### A look at density of states near the Fermi level and Fermi velocity in crystals of space group P4/mmm

What follows are the calculated density of states near the Fermi level and Fermi velocity of 10 crystals of space group P4/mmm. The method was PBE+SOC, and the program was FLEUR MaX-R8.1. These calculations start from structures relaxed with PBEsol.

| crystal | DOS within 0.2 eV of the Fermi level (states/eV per atom) | mean Fermi velocity (×10⁵ m/s) |
|---|---|---|
| AgAu | 0.236 | 11.75 |
| Ti2CuRu | 0.975 | 2.55 |
| TaPtSi2 | 0.508 | 5.07 |
| Al2NiCu | 0.232 | 8.81 |
| HfTaCN | 0.316 | 8.96 |
| ZrHfAsC | 0.324 | 7.24 |
| Al2NiRu | 0.350 | 5.30 |
| Ti2AlRu | 0.964 | 2.23 |
| TaNb3 | 1.480 | 4.73 |
| NaPb | 0.475 | 8.35 |

The Fermi velocity is highest for AgAu (11.75 ×10⁵ m/s) and lowest for Ti2AlRu (2.23 ×10⁵ m/s). Crystals with a higher Fermi velocity tend to have a lower density of states near the Fermi level. TaNb3 and Ti2AlRu break the pattern. The Fermi velocity of TaNb3, 4.73 ×10⁵ m/s, is higher than the 2.23 ×10⁵ m/s of Ti2AlRu. Even so, its density of states near the Fermi level is higher: 1.480 states/eV per atom against 0.964 states/eV per atom. On average, the Fermi velocity is 3.36 ×10⁵ m/s for the 3 crystals that contain ruthenium. For the rest, it is 7.84 ×10⁵ m/s.